## Computed values of gap between filled and empty levels and maximum shift of a host atom for point defects in crystals that contain germanium

For 18 point defects in crystals that contain germanium, the gap between filled and empty levels and maximum shift of a host atom were calculated with PBEsol in Quantum ESPRESSO, and the results are collected in the following table.

```
crystal     crystal structure                                             defect  gap between filled and empty levels (eV)  max. shift of a host atom (Å)
Al2Ga2GeO8                 Cm          O vacancy (site 4 of 8), cell of 25 atoms                                       2.9                            0.4
Si14GePb                P-42m                  Li interstitial, cell of 33 atoms                                       0.0                            0.1
Ge3Sn3N8                   Pm         Ge vacancy (site 2 of 3), cell of 27 atoms                                       0.0                            1.2
Si3Ge3N8                   R3                Ge-on-Si antisite, cell of 28 atoms                                       3.0                            0.1
Mg2SiGeN4                P2_1         Mg vacancy (site 1 of 2), cell of 31 atoms                                       0.0                            0.3
SiGeN2O                    Cm                  Ge interstitial, cell of 31 atoms                                       2.0                            0.9
Ge2SiN4                    Pm                  Ge interstitial, cell of 29 atoms                                       1.5                            2.0
Al4GeO8                  C2/m                  Al interstitial, cell of 27 atoms                                       0.2                            1.9
ZrTi2GeO8                  Pm          O vacancy (site 4 of 8), cell of 23 atoms                                       2.1                            1.2
Si3GeO8                  C2/m          O vacancy (site 1 of 3), cell of 35 atoms                                       3.4                            0.3
Zr2SiGeO8                 I-4         Zr vacancy (site 2 of 2), cell of 23 atoms                                       0.0                            0.5
Si5GeN8                   I-4  Ge-on-Si antisite (site 2 of 2), cell of 28 atoms                                       3.4                            0.1
GePbC2                  P-4m2                       Pb vacancy, cell of 31 atoms                                       0.0                            0.2
Hf2SiGeO8                 I-4                  Li interstitial, cell of 25 atoms                                       0.0                            0.2
Ge3N4                    P31c                   N interstitial, cell of 29 atoms                                       0.7                            0.6
Si3Ge4                    R3m         Si vacancy (site 5 of 6), cell of 41 atoms                                       0.0                            1.0
K4PtGeF12               P-3m1                   F interstitial, cell of 37 atoms                                       0.1                            1.3
RuGe                CsCl type                Ge-on-Ru antisite, cell of 32 atoms                                       0.0                            0.1
```

The maximum shift of a host atom and the gap between filled and empty levels do not appear to be related in any clear way for the crystals listed here.